Here are calculated distance to the site's neighbours and change in volume per atom for 14 point defects in crystals that contain selenium. The calculations were done with PBE+D3(BJ) in VASP.

| crystal | crystal structure | defect | mean distance to neighbours (Å) | change in volume (%) |
|---|---|---|---|---|
| Hf3SeS5 | P3m1 | As-doped, cell of 36 atoms | 2.647 | -0.08 |
| ZrSnSe4 | P-3m1 | In-doped, cell of 24 atoms | 2.742 | -0.55 |
| TaWMo2Se8 | P-6m2 | 25% Sb | 2.772 | 2.92 |
| Re2SeS3 | Pm | P-doped, cell of 24 atoms | 2.483 | -1.22 |
| Mo2Te2SeS | P3m1 | Sb-doped, cell of 24 atoms | 2.779 | -0.58 |
| Zr2HfSe6 | P-3m1 | 12.5% Nb | 2.626 | -1.67 |
| WMoSe2S2 | P3m1 | Fe-doped, cell of 24 atoms | 2.388 | -0.47 |
| BiSbTe2Se | R3m | 25% Ge | 2.983 | -1.71 |
| Ga3InTeSe3 | P3m1 | Sb-doped, cell of 32 atoms | 2.820 | 0.69 |
| GaInSe2 | R3m | Cd-doped, cell of 28 atoms | 2.635 | -0.80 |
| HfSn3Se8 | P2/m | Te-doped, cell of 24 atoms | 2.908 | 1.35 |
| WTeSe | P6_3mc | P-doped, cell of 24 atoms | 2.411 | -1.35 |
| Ga2In2SeS3 | P3m1 | Hg-doped, +1.5% biaxial strain in the (0001) plane, cell of 32 atoms | 2.713 | -0.93 |
| Al4TeSe2S | P3m1 | Sb-doped, cell of 32 atoms | 2.593 | 0.56 |

Distance to the site's neighbours ranges from 2.388 Å for Fe-doped WMoSe2S2 up to 2.983 Å for BiSbTe2Se with 25% Ge. In this set, distance to the site's neighbours and change in volume per atom do not seem to be related in any clear way.